**Calculated defect formation energy and outward shift of the neighbours for point defects in crystals that contain selenium**

The table below lists the defect formation energy and outward shift of the neighbours of 18 point defects in crystals that contain selenium, all calculated with PET-OMat-S in UPET.

```
crystal      crystal structure                                                                             defect  defect formation energy (eV)  mean outward shift of neighbours (Å)
EuY2Se4                  I-42d                                                       Eu vacancy, cell of 27 atoms                          3.63                                  0.04
Mg6TeSe3S2                P3m1                               Mg vacancy (next to 3 Se and 1 Te), cell of 47 atoms                          4.00                                 -0.12
GaIn2Cu3Se6              P-4m2                                  In-on-Cu antisite (site 2 of 2), cell of 24 atoms                          1.13                                  0.29
NaPt2Se3                P6_3mc                                         Se vacancy (site 1 of 2), cell of 23 atoms                          2.40                                 -0.16
WMo2Se4S2                    –                   W-on-Se antisite (next to 1 Mo and 2 W), sheet, cell of 27 atoms                          5.51                                  0.01
SnPb6Se6S                  R3m                                         Pb vacancy (site 3 of 6), cell of 41 atoms                          1.32                                  0.08
WSeS                         –                                           S-on-W antisite, sheet, cell of 36 atoms                          5.65                                  0.07
GeSb2Te3Se                   –                        Te vacancy (next to 3 Ge and 3 Sb), sheet, cell of 27 atoms                          1.20                                 -0.11
Mg3Te2Se                 I-4m2                                        Mg vacancy (next to 4 Te), cell of 29 atoms                          3.76                                 -0.24
PtSnSeS3                  Ima2                         Se-on-S antisite (next to 2 Pt and 1 Sn), cell of 24 atoms                          0.03                                  0.02
CdSnTeSe                   R3m                                                       Te vacancy, cell of 27 atoms                          1.35                                  0.10
Zn2SeS                   P-4m2                                                 Zn-on-S antisite, cell of 32 atoms                          4.17                                  0.15
TaCu3Se4                 P-43m                                                       Se vacancy, cell of 31 atoms                          3.66                                 -0.55
ZnHg3Te2Se2                 Cm                                                       Zn vacancy, cell of 31 atoms                          1.76                                 -0.07
Zn2BeTeSe2                P3m1                                                Zn-on-Te antisite, cell of 24 atoms                          3.87                                  0.03
Zn3Te2Se                  P3m1                                  Se-on-Te antisite (site 1 of 2), cell of 24 atoms                         -0.42                                 -0.12
ScAsSe                  I4/mmm                                                       As vacancy, cell of 29 atoms                          0.61                                 -0.10
Pb4TeSeS2                  R3m  S vacancy (site 2 of 2), −2% biaxial strain in the (0001) plane, cell of 31 atoms                          2.04                                 -0.04
```

A first guess might be that outward shift of the neighbours and defect formation energy go together, but in this table they show no clear relation. A note on the defects: they are neutral, and their energies are for atoms exchanged with the pure elements.